# Gallium-doped crystals: calculated substitution energy and distance to the site's neighbours

Calculated values of the substitution energy and distance to the site's neighbours are reported for 10 gallium-doped crystals. UPET was used throughout, with PET-MAD-S 1.6 as the method.

```
crystal     crystal structure                      defect  substitution energy (eV)  mean distance to neighbours (Å)
PdPtSi2                Pmn2_1  Ga-doped, cell of 32 atoms                    -0.406                            2.642
CuPdSi2Ge2                R3m  Ga-doped, cell of 24 atoms                    -0.845                            2.758
Y5Si3                P6_3/mcm  Ga-doped, cell of 32 atoms                     0.475                            3.231
CdS                  wurtzite  Ga-doped, cell of 36 atoms                     0.170                            2.333
LaCuSi               P6_3/mmc  Ga-doped, cell of 24 atoms                     0.625                            2.490
YSc2InN4               I4/mmm  Ga-doped, cell of 32 atoms                     4.479                            2.312
InBiO3                    R3c  Ga-doped, cell of 40 atoms                    -0.335                            2.048
LiCd5O3F5                 R3m  Ga-doped, cell of 28 atoms                    -1.761                            1.878
Ru2SiGe                P4/mmm  Ga-doped, cell of 32 atoms                    -0.735                            2.611
HgZnTe2                   R3m  Ga-doped, cell of 28 atoms                     0.412                            2.699
```

No consistent trend linking the distance to the site's neighbours to the substitution energy can be identified from the values listed. The lowest substitution energy is obtained for Ga-doped LiCd5O3F5, with -1.761 eV, and the highest for Ga-doped YSc2InN4, with 4.479 eV. All defects are neutral, and their energies refer to atoms exchanged with the pure elements.